## Computed volume per atom, elastic constant C13, density and elastic constant C33 of crystals of space group P6_3/m

We report volume per atom, elastic constant C13, density and elastic constant C33 of 10 crystals of space group P6_3/m, all computed with PET-MAD-S 1.6 using UPET.

```
crystal   volume per atom (Å³)  C13 (GPa)  density (g/cm³)  C33 (GPa)
Hf3Ru2                   19.47     114.25             12.6        221
Si3N4                    10.39     109.40              3.2        525
Sc3Ru2                   19.81      78.49              5.6        211
Nb3S4                    19.55      64.75              4.9        171
Ti4Al3                   16.38      53.90              3.9        191
Ti3S4                    18.85      40.91              3.4        140
Sn3P4                    29.65      29.90              3.8         86
BaMo3Te3                 26.60      26.82              7.2        129
Sn3As4                   32.99      24.28              4.7         62
Ge3Sb4                   34.02      23.78              4.9         49
```

A higher elastic constant C13 tends to go with a higher elastic constant C33. An exception is Hf3Ru2: its elastic constant C13 is higher than that of Si3N4 (114.25 GPa against 109.40 GPa), yet its elastic constant C33 is lower (221 GPa against 525 GPa). The elastic constant C33 is highest for Si3N4, at 525 GPa, and lowest for Ge3Sb4, at 49 GPa.